Poisson's ratio, shear modulus and basal-plane Drude plasma energy of crystals that contain copper

Listed below are the Poisson's ratio, shear modulus and basal-plane Drude plasma energy of 14 crystals that contain copper. All values were obtained from PBEsol calculations in the unnamed code.

```
crystal           Poisson's ratio  shear modulus (GPa)  basal-plane Drude plasma energy (eV)
LiCu2 (P6/mmm)              0.381                   23                                  7.36
Al3CuAg (P3m1)              0.367                   29                                  6.17
Al4CuRh (I422)              0.366                   37                                  6.75
ZrAlCuAg (P4mm)             0.346                   42                                  5.00
AlCuPt2 (I-4m2)             0.402                   45                                  4.79
In2Ni3Cu (P-6m2)            0.308                   56                                  3.68
Ta2CuRu (I4/mmm)            0.381                   60                                  5.82
AlCuRu2 (I-4m2)             0.360                   71                                  4.28
CaCuO2 (P4/mmm)             0.275                   71                                  5.31
Al2CuRu (P4/mmm)            0.274                   91                                  5.88
Al3NiCuIr (P4mm)            0.282                   92                                  5.03
CuAgIrRu (P4mm)             0.289                  106                                  5.47
CuPtIrRu (P3m1)             0.325                  110                                  6.93
CuRu3 (P-6m2)               0.291                  135                                  7.28
```

- With 7.36 eV, the basal-plane Drude plasma energy of LiCu2 is the highest in the set. With 3.68 eV, that of In2Ni3Cu is the lowest.
- In this set of crystals, the Poisson's ratio does not follow the basal-plane Drude plasma energy in any clear way.
- A similar basal-plane Drude plasma energy does not imply a similar Poisson's ratio, as seen for LiCu2 (7.36 eV, 0.381) and CuRu3 (7.28 eV, 0.291).

Whether each of these crystals can be made is not determined by these calculations, and some are known only on paper.